**Boron interstitials: calculated maximum shift of a host atom and density of states near the Fermi level**

The values in the table below are the maximum shift of a host atom and density of states near the Fermi level of 14 boron interstitials, calculated with r2SCAN using VASP 6.6.1.

| crystal | crystal structure | defect | max. shift of a host atom (Å) | DOS within 0.4 eV of the Fermi level (states/eV per atom) |
|---|---|---|---|---|
| ZrHfTiN3 | P3m1 | B interstitial, cell of 25 atoms | 0.598 | 0.3 |
| ZrZn2 | cubic Laves | B interstitial, cell of 25 atoms | 0.571 | 0.7 |
| Zn2Pt | antifluorite | B interstitial, cell of 25 atoms | 2.542 | 0.3 |
| InC | rock salt | B interstitial, cell of 33 atoms | 0.673 | 0.5 |
| TaB2 | P6/mmm | B interstitial, cell of 25 atoms | 0.717 | 0.3 |
| VMo3N4 | P-3m1 | B interstitial, cell of 33 atoms | 0.190 | 0.4 |
| Zr4HfTiSi4 | P4/m | B interstitial, cell of 31 atoms | 0.256 | 0.6 |
| NbWMoSi6 | Fmm2 | B interstitial, cell of 28 atoms | 0.253 | 0.1 |
| HfTi2CN2 | P3m1 | B interstitial, cell of 25 atoms | 0.519 | 0.3 |
| Ge | Pm-3m | B interstitial, cell of 33 atoms | 0.079 | 0.4 |
| Ga2InAu2 | P6_3/mmc | B interstitial, cell of 31 atoms | 0.732 | 0.3 |
| Ni | fcc | B interstitial, cell of 28 atoms | 0.127 | 1.2 |
| LaPt5 | P6/mmm | B interstitial, cell of 37 atoms | 0.872 | 0.6 |
| MgCuSn | half-Heusler | B interstitial, cell of 25 atoms | 0.468 | 0.3 |

No crystal in the table has a maximum shift of a host atom above that of the B interstitial in Zn2Pt, which is 2.542 Å, or below that of the B interstitial in Ge, which is 0.079 Å. The density of states near the Fermi level and the maximum shift of a host atom do not seem to be connected in any obvious way here.